Mean nearest-neighbour distance and density of states near the Fermi level of crystals that contain antimony

The mean nearest-neighbour distance and density of states near the Fermi level given here for 8 crystals that contain antimony come from LDA calculations in VASP. The mean atomic mass is not calculated but follows from the formula.

```
crystal     structure  mean atomic mass (u)  mean nearest-neighbour distance (Å)  DOS within 0.2 eV of the Fermi level (states/eV per atom)
CdCoSb2S2          Pm                  79.8                                 2.39                                                        0.3
InNi2Sb        Pmn2_1                  88.5                                 2.54                                                        0.4
CrSb2            Pnnm                  98.5                                 2.63                                                        0.6
Ga3BSb4           R3m                  88.4                                 2.48                                                        0.0
AlBSbAs           R3m                  58.6                                 2.22                                                        0.3
Pt5SiSb        P4/mmm                 160.7                                 2.53                                                        0.5
SnPbSb2         P-6m2                 142.4                                 2.97                                                        0.3
La2CoAuSb4      P-4m2                 127.6                                 2.91                                                        0.7
```

The mean nearest-neighbour distance is largest for SnPbSb2 and smallest for AlBSbAs, at 2.97 Å and 2.22 Å. Where the mean nearest-neighbour distance is larger, the mean atomic mass is mostly higher as well. CrSb2 is an exception: its mean nearest-neighbour distance is larger than that of Pt5SiSb (2.63 Å against 2.53 Å), yet its mean atomic mass is lower (98.5 u against 160.7 u). Similar mean nearest-neighbour distance does not imply similar mean atomic mass: InNi2Sb and Pt5SiSb have 2.54 Å and 2.53 Å but 88.5 u and 160.7 u.